Nickel-doped crystals: change in volume per atom and substitution energy

The table below lists the change in volume per atom and substitution energy of 13 nickel-doped crystals, all calculated with SevenNet-0 in SevenNet.

```
crystal,crystal structure,defect,change in volume (%),substitution energy (eV)
Ta2Si,I4/mcm,"Ni-doped, cell of 24 atoms",-0.443,1.0
CoWSi4,P4/mmm,"Ni-doped, cell of 24 atoms",0.193,0.3
LaRu2Si2,I4/mmm,"Ni-doped, cell of 25 atoms",-0.968,2.2
PdPtSi,half-Heusler,"Ni-doped, cell of 24 atoms",-1.099,0.4
MgCuAs,P4/nmm,"Ni-doped, cell of 24 atoms",-1.035,-0.4
VCu3Se4,P-43m,"Ni-doped, cell of 32 atoms",-0.803,0.2
Ga3Pt2,P-3m1,"Ni-doped, cell of 30 atoms",-1.393,0.6
IrRu,R-3m,"Ni-doped, cell of 32 atoms",-0.537,0.5
Co,Fd-3m,"Ni-doped, cell of 24 atoms",-0.139,0.2
YPt3,Cu3Au type,"Ni-doped, cell of 32 atoms",-0.640,0.9
Co9S8,Fm-3m,"Ni-doped, cell of 34 atoms",0.454,0.2
Al3Rh,P4/mmm,"Ni-doped, cell of 32 atoms",-0.756,1.0
VPt3,I4/mmm,"Ni-doped, cell of 32 atoms",-1.050,0.2
```

Plotting substitution energy against change in volume per atom for this table would show a scatter without a clear trend. The defect energies are for neutral defects, with atoms exchanged with the pure elements.